# Films with (100) faces: calculated minimum direct gap and ionisation energy

We calculated the minimum direct gap and ionisation energy of 9 films with (100) faces at the HSEsol level with VASP 6.6.1. The values are listed in the table below. Structural relaxation had been carried out with PBEsol before the present calculations.

\begin{tabular}{lrrrr}
\hline
crystal & crystal structure & film & minimum direct gap (eV) & ionisation energy (eV) \\
\hline
Pb2SeS(100) & Pmn2\_1 & 6.4 Å & 1.4 & 4.810 \\
ZrO2(100) & P4\_2/nmc & 7.2 Å & 5.1 & 6.978 \\
TiO2(100) & Pbcn & 9.1 Å & 3.9 & 8.905 \\
SnPb2S3(100) & Immm & 8.3 Å & 1.6 & 4.876 \\
NaZnP(100) & P4/nmm & 10.0 Å & 1.3 & 4.242 \\
SiO2(100) & rutile & 18.9 Å & 6.5 & 9.958 \\
ZnHg2Te2Se(100) & Imm2 & 6.6 Å & 1.5 & 5.549 \\
GaInS2(100) & Pmn2\_1 & 3.8 Å & 2.1 & 6.157 \\
Ag2Se(100) & P2\_12\_12\_1 & 9.0 Å & 1.8 & 5.853 \\
\hline
\end{tabular}

Across the table, the ionisation energy is highest for SiO2(100) (9.958 eV) and lowest for NaZnP(100) (4.242 eV). On the whole, the minimum direct gap tends to be larger where the ionisation energy is higher. TiO2(100) and ZrO2(100) provide a counterexample. The ionisation energy of TiO2(100) is higher (8.905 eV against 6.978 eV), but the minimum direct gap of TiO2(100) is smaller (3.9 eV against 5.1 eV). A mean ionisation energy of 8.614 eV is found for the 3 crystals that contain oxygen, and a mean of 5.248 eV for all others.